Each row of the table is one of 7 crystals that contain phosphorus. The columns give the bulk modulus, shear modulus and density. These are results of LAK calculations in VASP.

| crystal | structure | bulk modulus (GPa) | shear modulus (GPa) | density (g/cm³) |
|---|---|---|---|---|
| LaP | rock salt | 75.3 | 47.52 | 4.906 |
| InP | zinc blende | 67.7 | 36.35 | 4.536 |
| GaP | zinc blende | 79.9 | 55.96 | 3.981 |
| Al4As3P | P-43m | 77.8 | 50.35 | 3.310 |
| Al3As2P | I-4m2 | 77.7 | 50.63 | 3.210 |
| AlP | zinc blende | 90.5 | 56.60 | 2.317 |
| AlP | wurtzite | 90.2 | 55.09 | 2.317 |

The bulk modulus and the density tend to move in opposite directions. There may be exceptions. An exception is GaP. Its bulk modulus of 79.9 GPa is higher than the 77.7 GPa of Al3As2P. Its density of 3.981 g/cm³ is higher than the 3.210 g/cm³ of Al3As2P. The density rises steadily in the series AlP (zinc blende) 2.317 g/cm³, GaP 3.981 g/cm³, InP 4.536 g/cm³. Here one element is replaced by heavier members of its group.